# Films with (110) faces: electron affinity and minimum direct gap

All values in the following table come from r2SCAN+D4 calculations in VASP 6.6.1 and give the electron affinity and minimum direct gap of 10 films with (110) faces. The geometries were taken from an earlier relaxation with PBEsol.

```
crystal       crystal structure                    film  electron affinity (eV)  minimum direct gap (eV)
RbI(110)              CsCl type                  18.5 Å                    1.19                    3.987
LiTeH(110)               Pmc2_1                   3.7 Å                    1.81                    3.709
SiC(110)            zinc blende        15.4 Å, H-capped                    3.23                    2.068
SrTe(110)             rock salt                  18.7 Å                    2.54                    1.806
CdTe(110)           zinc blende                  13.9 Å                    3.75                    1.732
In2AsP(110)                   –   9 Å, P at the surface                    4.09                    1.244
InAs(110)                     –  9 Å, As at the surface                    3.95                    1.193
In2SbAs(110)                  –  9 Å, Sb at the surface                    3.74                    0.973
HgTe(110)           zinc blende                  13.8 Å                    4.47                    0.521
In2AsN(110)                   –   9 Å, N at the surface                    4.77                    0.162
```

Of all the crystals in the table, RbI(110) has the largest minimum direct gap at 3.987 eV, while In2AsN(110) has the smallest at 0.162 eV. Crystals with a larger electron affinity mostly have a smaller minimum direct gap, although the trend is not strict. One exception to this is In2AsP(110), which has a larger electron affinity than In2SbAs(110) (4.09 eV against 3.74 eV), yet its minimum direct gap of 1.244 eV is larger than the 0.973 eV of In2SbAs(110).